I ran PET-MAD-S 1.6 calculations in UPET for 15 crystals that contain molybdenum. The table gives the resulting mean nearest-neighbour distance, transverse speed of sound and Young's modulus for each of them.

```
crystal           mean nearest-neighbour distance (Å)  transverse speed of sound (km/s)  Young's modulus (GPa)
NbWMoSi6 (Fmm2)                                  2.61                              4.65                  366.8
VMoGe4 (Cmme)                                    2.65                              4.01                  306.4
Ru2Mo2P3C (P3m1)                                 2.33                              3.75                  286.0
WMoS2O2 (Cmmm)                                   2.13                              3.63                  247.8
AlPtMo6 (Pm-3)                                   2.51                              3.49                  328.8
WMoSO3 (Amm2)                                    2.04                              3.41                  235.9
V3W2MoSi3 (I4mm)                                 2.61                              3.28                  257.2
HfWMoC2 (R3m)                                    2.16                              3.20                  335.2
RuMoGe (P-6m2)                                   2.57                              2.83                  216.2
NbW2Mo (Pm)                                      2.75                              2.59                  243.6
HfMoC (P3m1)                                     2.18                              2.47                  188.4
Ta2WMo3 (Amm2)                                   2.73                              2.47                  223.1
NbMo (Cmmm)                                      2.79                              2.45                  149.2
Mo4Ge3Sn (R3m)                                   2.55                              2.00                   93.0
Ta3Mo (Fm-3m)                                    2.83                              1.90                  148.9
```

No crystal in the table has a transverse speed of sound above that of NbWMoSi6 (4.65 km/s) or below that of Ta3Mo (1.90 km/s). As a rule, where the transverse speed of sound is higher, the Young's modulus is higher too. Not every pair fits. The Young's modulus of WMoS2O2 is lower than that of HfWMoC2 (247.8 GPa against 335.2 GPa), although the transverse speed of sound of WMoS2O2 is higher (3.63 km/s against 3.20 km/s). The same happens with Ru2Mo2P3C and AlPtMo6. Although the transverse speed of sound of Ru2Mo2P3C is higher than that of AlPtMo6 (3.75 km/s and 3.49 km/s), the Young's modulus of Ru2Mo2P3C is lower: 286.0 GPa compared with 328.8 GPa.